# Results for films with (11-20) faces: mean nearest-neighbour distance and surface energy

The table below gives the mean nearest-neighbour distance and surface energy of 8 films with (11-20) faces, as calculated with SevenNet-l3i5 in SevenNet.

| crystal | crystal structure | film | mean nearest-neighbour distance (Å) | surface energy (J/m²) |
|---|---|---|---|---|
| Ti2NO(11-20) | R-3m | 7.5 Å | 2.0159 | 1.90 |
| TiSiC2(11-20) | P3m1 | 6.5 Å | 1.8651 | 1.68 |
| MoP(11-20) | WC type | 9.6 Å | 2.4231 | 1.68 |
| ZnSiN2(11-20) | R3m | 9.2 Å | 1.7739 | 1.03 |
| Al2AsP(11-20) | R3m | 7.9 Å | 2.3769 | 0.77 |
| NaS(11-20) | P6_3/mmc | 9.0 Å | 2.4698 | 0.35 |
| Bi4Te3(11-20) | R-3m | 11.1 Å | 3.0202 | 0.32 |
| GaInSb2(11-20) | P3m1 | 9.1 Å | 2.7135 | 0.30 |

The mean nearest-neighbour distance is largest for Bi4Te3(11-20) (3.0202 Å) and smallest for ZnSiN2(11-20) (1.7739 Å). The surface energy and the mean nearest-neighbour distance broadly run in opposite directions: the crystals with a higher surface energy mostly have a smaller mean nearest-neighbour distance. An exception is seen with Ti2NO(11-20) and ZnSiN2(11-20): Ti2NO(11-20) has the higher surface energy (1.90 J/m² against 1.03 J/m²), yet its mean nearest-neighbour distance (2.0159 Å) is larger than that of ZnSiN2(11-20) (1.7739 Å).